**Crystals that contain palladium: densities of states near the Fermi level**

The table covers 7 crystals that contain palladium. Its columns give the densities of states near the Fermi level, computed with vdW-DF-C09 in SIESTA. The calculations used structures already relaxed with a different method, r2SCAN. Unlike the other values, the mean atomic mass is simply worked out from the formula.

```
crystal,structure,mean atomic mass (u),DOS within 0.2 eV of the Fermi level (states/eV per atom)
PdPtSiGe,Pmn2_1,100.55,0.26
ZrTiPd2Si4,Pm,58.03,0.31
BaCaPd4P4,I4/mmm,72.70,0.32
BaCaPd4As4,I4/mmm,90.28,0.35
BaCaPd4Sb4,I4/mmm,109.01,0.37
NbPd3,I4/mmm,103.04,0.49
BaCaPd4Bi4,I4/mmm,143.90,0.52
```

On the whole, a crystal with a higher mean atomic mass also has a higher density of states near the Fermi level. This is a tendency, not a law. PdPtSiGe is an exception. Its mean atomic mass is higher than that of BaCaPd4P4 (100.55 u against 72.70 u). Yet its density of states near the Fermi level is lower: 0.26 states/eV per atom against 0.32 states/eV per atom.

BaCaPd4Bi4 has the highest density of states near the Fermi level in the table, at 0.52 states/eV per atom. PdPtSiGe has the lowest density of states near the Fermi level, at 0.26 states/eV per atom. Down one group of the periodic table the density of states near the Fermi level climbs step by step: BaCaPd4P4 0.32 states/eV per atom, BaCaPd4As4 0.35 states/eV per atom, BaCaPd4Sb4 0.37 states/eV per atom, BaCaPd4Bi4 0.52 states/eV per atom.